### Crystals of space group P-3m1 that contain sulfur: volume per atom and maximum zone-centre phonon frequency without LO shift

The following table contains calculated values of volume per atom and maximum zone-centre phonon frequency without LO shift for 12 crystals of space group P-3m1 that contain sulfur. The calculations were carried out in VASP 6.6.1 with PBE+D3(BJ).

```json
[
  {"crystal": "WMoS4", "volume per atom (Å³)": 17.3, "max. phonon at Γ, no LO shift (cm⁻¹)": 468.3},
  {"crystal": "ReSeS", "volume per atom (Å³)": 18.0, "max. phonon at Γ, no LO shift (cm⁻¹)": 378.1},
  {"crystal": "Al2S3", "volume per atom (Å³)": 18.1, "max. phonon at Γ, no LO shift (cm⁻¹)": 472.7},
  {"crystal": "ZrTiS4", "volume per atom (Å³)": 19.9, "max. phonon at Γ, no LO shift (cm⁻¹)": 368.2},
  {"crystal": "TiSnS4", "volume per atom (Å³)": 20.4, "max. phonon at Γ, no LO shift (cm⁻¹)": 372.5},
  {"crystal": "WTeS", "volume per atom (Å³)": 20.7, "max. phonon at Γ, no LO shift (cm⁻¹)": 400.5},
  {"crystal": "ZrSn4S10", "volume per atom (Å³)": 22.4, "max. phonon at Γ, no LO shift (cm⁻¹)": 354.4},
  {"crystal": "Ga2SeS", "volume per atom (Å³)": 23.0, "max. phonon at Γ, no LO shift (cm⁻¹)": 335.9},
  {"crystal": "In2Se2S", "volume per atom (Å³)": 24.6, "max. phonon at Γ, no LO shift (cm⁻¹)": 223.4},
  {"crystal": "GaInSeS", "volume per atom (Å³)": 25.2, "max. phonon at Γ, no LO shift (cm⁻¹)": 306.5},
  {"crystal": "In2SeS", "volume per atom (Å³)": 27.9, "max. phonon at Γ, no LO shift (cm⁻¹)": 273.6},
  {"crystal": "La2SeS2", "volume per atom (Å³)": 37.0, "max. phonon at Γ, no LO shift (cm⁻¹)": 260.2}
]
```

For Al2S3, the maximum zone-centre phonon frequency without LO shift is highest in the table, at 472.7 cm⁻¹. For In2Se2S, it is lowest, at 223.4 cm⁻¹. When the crystals are compared in pairs, the one with the higher maximum zone-centre phonon frequency without LO shift usually has the smaller volume per atom. The trend does not hold everywhere. Compared with ZrTiS4, WTeS has a higher maximum zone-centre phonon frequency without LO shift (400.5 cm⁻¹ against 368.2 cm⁻¹), but its volume per atom is larger (20.7 Å³ against 19.9 Å³).